Density, mean nearest-neighbour distance and formation energy for a set of crystals of three elements

The following table collects the calculated density, mean nearest-neighbour distance and formation energy of 17 crystals of three elements. The calculations were carried out in VASP at the PBE level. No calculation enters the mean atomic mass, which is given by the formula of each crystal.

| crystal | density (g/cm³) | mean nearest-neighbour distance (Å) | formation energy (eV/atom) | mean atomic mass (u) |
|---|---|---|---|---|
| Sc7AlN8 (P2/m) | 4.212 | 2.217 | -1.7836 | 28.4 |
| B5SbP6 (Cm) | 3.506 | 1.995 | -0.1109 | 30.1 |
| TiSO (Cmmm) | 3.665 | 2.117 | -2.0066 | 32.0 |
| Zr2V3N5 (R-3m) | 6.670 | 2.143 | -1.2141 | 40.5 |
| Ti2GaSi (P6_3/mmc) | 4.628 | 2.553 | -0.3095 | 48.4 |
| Y4GaN5 (R3m) | 4.800 | 2.186 | -1.1820 | 49.5 |
| HfVN2 (P3m1) | 10.369 | 2.154 | -1.3279 | 64.4 |
| CoAuC2 (Amm2) | 8.473 | 1.713 | 0.9342 | 70.0 |
| Ta3Cr3C4 (P3m1) | 11.009 | 2.096 | -0.2349 | 74.7 |
| GaInAs2 (P3m1) | 5.195 | 2.553 | -0.2534 | 83.6 |
| NbMoSe4 (Cmmm) | 6.170 | 2.536 | -0.4370 | 84.1 |
| Hf3NbN4 (C2/c) | 12.386 | 2.227 | -1.5919 | 85.6 |
| Fe5CoTe6 (P-3m1) | 8.265 | 2.604 | 0.0378 | 92.0 |
| GePbBr4 (C2/m) | 5.295 | 3.034 | -0.7171 | 99.9 |
| Ti3Al4W9 (C2) | 12.595 | 2.564 | -0.1244 | 119.1 |
| Ge3Sn5Pb2 (Cm) | 5.995 | 2.700 | 0.1061 | 122.6 |
| Pt6SbAs (P4/nmm) | 16.930 | 2.753 | -0.1096 | 170.9 |

Crystals with a higher mean atomic mass tend to have a larger mean nearest-neighbour distance as well. The tendency does not hold for CoAuC2 and Sc7AlN8. With a mean atomic mass of 70.0 u, CoAuC2 exceeds Sc7AlN8 (28.4 u), but the mean nearest-neighbour distance of CoAuC2, 1.713 Å, is smaller than that of Sc7AlN8, 2.217 Å. A further exception is Ta3Cr3C4, whose mean atomic mass of 74.7 u is higher than the 48.4 u of Ti2GaSi, while its mean nearest-neighbour distance of 2.096 Å is smaller than that of Ti2GaSi (2.553 Å). Of all crystals listed, GePbBr4 has the largest mean nearest-neighbour distance (3.034 Å) and CoAuC2 the smallest (1.713 Å). It is common for PBE to overestimate volumes slightly, which leads to densities that are slightly too low.